Electron affinity, minimum direct gap and ionisation energy computed for single layers

Listed below are the electron affinity, minimum direct gap and ionisation energy of 15 single layers, as calculated using PW91 and the SIESTA code.

```
crystal     electron affinity (eV)  minimum direct gap (eV)  ionisation energy (eV)
Hf2TiS6                       5.51                     0.61                    6.12
GaBi2SbTe6                    4.85                     0.63                    5.19
HfPtSe4                       4.69                     0.86                    5.55
ZrPtSe4                       4.74                     0.88                    5.56
GeSb2Te4                      4.25                     0.91                    5.06
BiSbTeSe2                     4.91                     1.20                    5.78
HfSe2                         4.98                     1.50                    5.70
GeO                           3.02                     2.49                    5.49
GaHO2                         3.04                     3.00                    5.88
YI3                           3.40                     3.02                    6.39
PbBr2                         4.34                     3.20                    7.15
PbCl2                         4.41                     3.63                    7.49
GaCl3                         4.12                     3.67                    7.78
ScCl3                         4.20                     3.85                    8.03
LuCl3                         2.98                     5.13                    8.11
```

The minimum direct gap is largest for LuCl3 (5.13 eV) and smallest for Hf2TiS6 (0.61 eV). For most of the crystals, a higher ionisation energy goes together with a larger minimum direct gap.

An exception is Hf2TiS6: its ionisation energy (6.12 eV) is higher than that of GeO (5.49 eV), yet its minimum direct gap (0.61 eV) is smaller than that of GeO (2.49 eV). Averaged over the 4 crystals that contain chlorine, the minimum direct gap is 4.07 eV, and over the others 1.66 eV.